The unnamed code was used to calculate the band gap, surface energy and electron affinity of 9 films that contain oxygen with PBE, and the results were entered in the table.

| crystal | crystal structure | film | band gap (eV) | surface energy (J/m²) | electron affinity (eV) |
|---|---|---|---|---|---|
| VMnO4(100) | Pmn2_1 | 5.7 Å | 0.378 | 0.54 | 5.44 |
| TiO2(010) | Pbca | 9.3 Å | 2.677 | 0.79 | 5.22 |
| ZnO(110) | zinc blende | 6.5 Å | 1.360 | 0.86 | 4.60 |
| Rh2O3(0001) | R-3c | 14.0 Å | 0.466 | 1.18 | 4.49 |
| ScInCdO4(11-20) | R3m | 8.7 Å | 1.456 | 0.92 | 4.02 |
| Sc2TaNbO8(010) | Cmmm | 6.9 Å | 3.033 | 0.30 | 3.98 |
| Al2O3(10-11) | R-3c | 4.0 Å | 3.421 | 1.87 | 3.63 |
| LaClO(101) | P4/nmm | 14.2 Å | 4.010 | 0.74 | 2.49 |
| NaLaO2(110) | I4_1/amd | 6.8 Å | 1.941 | 1.10 | 1.73 |

Crystals with a larger band gap tended to have a smaller electron affinity. An exception was TiO2(010): its band gap of 2.677 eV was larger than the 0.466 eV of Rh2O3(0001), yet its electron affinity, 5.22 eV, was larger than that of Rh2O3(0001), 4.49 eV. Sc2TaNbO8(010) and NaLaO2(110) likewise did not follow the tendency: with 3.033 eV against 1.941 eV, Sc2TaNbO8(010) had the larger band gap, while its electron affinity was larger, at 3.98 eV against 1.73 eV for NaLaO2(110).